Basal-plane product of resistivity and mean free path, Drude plasma energy, elastic constant C44 and lattice parameter c in a set of crystals of space group P4mm that contain tungsten

The table below gives the basal-plane product of resistivity and mean free path, Drude plasma energy, elastic constant C44 and lattice parameter c of 6 crystals of space group P4mm that contain tungsten, calculated with r2SCAN in the unnamed code.

| crystal | basal-plane product of resistivity and mean free path (×10⁻¹⁶ Ω m²) | Drude plasma energy (eV) | C44 (GPa) | c (Å) |
|---|---|---|---|---|
| TiWGe2 | 9.10 | 5.3 | 74.2 | 5.392 |
| TaCuW2 | 20.05 | 3.6 | 110.0 | 5.932 |
| TaW2Mo | 8.92 | 7.1 | 112.0 | 6.404 |
| TiTaW2 | 5.40 | 6.4 | 65.6 | 6.549 |
| WMoSi2Ge2 | 63.45 | 2.3 | 189.9 | 8.001 |
| TaWSi2Ge2 | 17.07 | 3.9 | 193.6 | 8.152 |

The highest elastic constant C44 in the table belongs to TaWSi2Ge2 (193.6 GPa). The lowest elastic constant C44 belongs to TiTaW2 (65.6 GPa). On balance, a larger lattice parameter c goes with a higher elastic constant C44 in this set. An exception is TiTaW2 compared with TaCuW2: although the lattice parameter c of TiTaW2 is larger (6.549 Å against 5.932 Å), its elastic constant C44 is lower (65.6 GPa against 110.0 GPa). Among the crystals that contain germanium, 3 in all, the mean elastic constant C44 comes to 152.6 GPa, whereas the other entries give a mean of 95.9 GPa.